## Maximum shift of a host atom, outward shift of the neighbours and defect formation energy across oxygen vacancies

Listed are 10 oxygen vacancies with their maximum shift of a host atom, outward shift of the neighbours and defect formation energy, as calculated with SevenNet-0 in SevenNet.

```
crystal        crystal structure                                               defect  max. shift of a host atom (Å)  mean outward shift of neighbours (Å)  defect formation energy (eV)
Pb2TeO5                     C2/c            O vacancy (site 2 of 3), cell of 31 atoms                           0.33                                 -0.07                          1.69
TiO2                        Pnma            O vacancy (2-fold site), cell of 23 atoms                           0.51                                  0.29                          5.66
SiGeO4                      Cmmm  O vacancy (next to 2 Ge and 1 Si), cell of 23 atoms                           0.18                                 -0.07                          4.83
La3YO6                      P3m1            O vacancy (site 5 of 6), cell of 29 atoms                           0.29                                  0.17                          6.18
Ti3NbO8                     Cmmm            O vacancy (site 3 of 3), cell of 23 atoms                           0.33                                  0.26                          4.85
Ba3HfPb2O9                P4/mmm            O vacancy (site 4 of 4), cell of 29 atoms                           0.49                                  0.17                          2.85
Lu2TaNbSi4O16              P-4m2            O vacancy (site 1 of 4), cell of 23 atoms                           0.21                                 -0.20                          5.21
K2NbSbO6                    Pmm2            O vacancy (site 3 of 5), cell of 29 atoms                           0.31                                  0.21                          3.50
NaTaGeO5                    C2/c  O vacancy (next to 1 Ge and 1 Ta), cell of 31 atoms                           0.35                                 -0.05                          3.66
Y2SiGeO7                      Cm            O vacancy (site 5 of 5), cell of 32 atoms                           0.24                                 -0.24                          6.47
```

In most cases, the maximum shift of a host atom increases as the outward shift of the neighbours does. The trend does not hold for the O vacancy in K2NbSbO6 and the O vacancy in NaTaGeO5. With 0.21 Å against -0.05 Å, the outward shift of the neighbours of the O vacancy in K2NbSbO6 is larger, while its maximum shift of a host atom, 0.31 Å against 0.35 Å, is smaller. The defects carry no charge, and atoms added or removed are taken from or given to the pure elements.